Table of static permittivity, mean nearest-neighbour distance and birefringence for crystals of space group I-4m2

The table below lists the static permittivity, mean nearest-neighbour distance and birefringence of 8 crystals of space group I-4m2, all calculated with PBEsol in VASP.

| crystal | static relative permittivity | mean nearest-neighbour distance (Å) | birefringence, extraordinary less ordinary index |
|---|---|---|---|
| LaYP2O8 | 10 | 1.6896 | 0.11 |
| Y2AsPO8 | 10 | 1.7394 | 0.12 |
| Sc3Ga5N8 | 12 | 1.9829 | 0.01 |
| Mg2ZnS3 | 7 | 2.3894 | -0.03 |
| LuYP2O8 | 9 | 1.6693 | 0.11 |
| Mg3TeSe2 | 8 | 2.6167 | 0.00 |
| NbVBi2O8 | 53 | 1.8809 | 0.30 |
| ScAl2N3 | 10 | 1.9421 | 0.03 |

A higher birefringence mostly comes with a smaller mean nearest-neighbour distance. The trend does not hold for NbVBi2O8 and LuYP2O8. With 0.30 against 0.11, NbVBi2O8 is the one whose birefringence is higher, but its mean nearest-neighbour distance is larger (1.8809 Å against 1.6693 Å). Mg3TeSe2 has the largest mean nearest-neighbour distance in the table, at 2.6167 Å, and LuYP2O8 the smallest, at 1.6693 Å.

These calculations say nothing about whether each crystal can be made in practice. Some of them exist only on paper.